**Calculated distance to the site's neighbours, substitution energy and change in volume per atom of indium-doped crystals that contain germanium**

For 12 indium-doped crystals that contain germanium, the table shows the distance to the site's neighbours, substitution energy and change in volume per atom. These were obtained from PBEsol calculations in GPAW.

```
crystal   crystal structure                      defect  mean distance to neighbours (Å)  substitution energy (eV)  change in volume (%)
Ge5C                  I-4m2  In-doped, cell of 30 atoms                            2.666                     -2.89                 4.748
Ru4Si3Ge                 R3  In-doped, cell of 32 atoms                            2.782                      1.56                 1.374
RuGe                  P2_13  In-doped, cell of 32 atoms                            2.838                      1.76                 1.805
SiGe             I2_12_12_1  In-doped, cell of 32 atoms                            2.557                      0.89                 1.712
CaBe2Ge2             P4/nmm  In-doped, cell of 30 atoms                            2.510                      1.09                 1.660
GeSn            zinc blende  In-doped, cell of 32 atoms                            2.617                      0.25                -0.182
Si3Ge2                 R-3m  In-doped, cell of 30 atoms                            2.542                      0.86                 1.327
Ge2TeS                   Cm  In-doped, cell of 32 atoms                            2.918                     -0.07                 0.184
SiGe5Sn2               P3m1  In-doped, cell of 32 atoms                            2.570                      0.30                -0.238
Si2GeSn                Pmm2  In-doped, cell of 24 atoms                            2.719                      0.55                 1.772
Ge3TeSeS               P3m1  In-doped, cell of 24 atoms                            2.848                     -0.13                 0.846
Ti2SiGe                Pmmm  In-doped, cell of 32 atoms                            2.823                      1.16                 1.088
```

No clear link between the distance to the site's neighbours and the substitution energy can be seen here. Of all crystals in the table, In-doped Ge2TeS has the largest distance to the site's neighbours, at 2.918 Å. The smallest distance to the site's neighbours belongs to In-doped CaBe2Ge2, at 2.510 Å. The pure elements serve as the source and sink of atoms. The defects themselves are neutral.